The band gap, volume per atom and formation energy of the 13 crystals of space group C2/m in the following table are calculated values, obtained with r2SCAN+rVV10 as implemented in the unnamed plane-wave code.

| crystal | band gap (eV) | volume per atom (Å³) | formation energy (eV/atom) |
|---|---|---|---|
| Li2TaNbO6 | 4.11 | 11.734 | −2.84 |
| ScAl3Ga2N6 | 3.41 | 9.125 | −1.18 |
| Sc6InN7 | 0.86 | 11.488 | −1.93 |
| HfSn3Se2S6 | 0.80 | 23.855 | −0.81 |
| SrCaCd4Sb4 | 0.46 | 29.347 | −0.60 |
| Zn2SeS | 0.00 | 17.309 | −0.64 |
| LiGaCo2O4 | 0.00 | 9.553 | −1.29 |
| TaCu5 | 0.00 | 12.507 | 0.11 |
| Al5Ni | 0.00 | 14.447 | −0.14 |
| Zn6Se5S | 0.00 | 18.118 | −0.57 |
| Ta8Nb2C5 | 0.00 | 13.780 | −0.71 |
| Ta8Nb2Si5 | 0.00 | 17.425 | −0.01 |
| Ta8Nb2Ge5 | 0.00 | 17.977 | 0.04 |

The formation energy is highest for TaCu5, at 0.11 eV/atom, and lowest for Li2TaNbO6, at −2.84 eV/atom. The band gap and the formation energy tend to move in opposite directions: where the band gap is larger, the formation energy is mostly lower. SrCaCd4Sb4 and LiGaCo2O4 go against this: SrCaCd4Sb4 has the larger band gap of the two (0.46 eV against 0.00 eV), yet its formation energy is higher (−0.60 eV/atom against −1.29 eV/atom).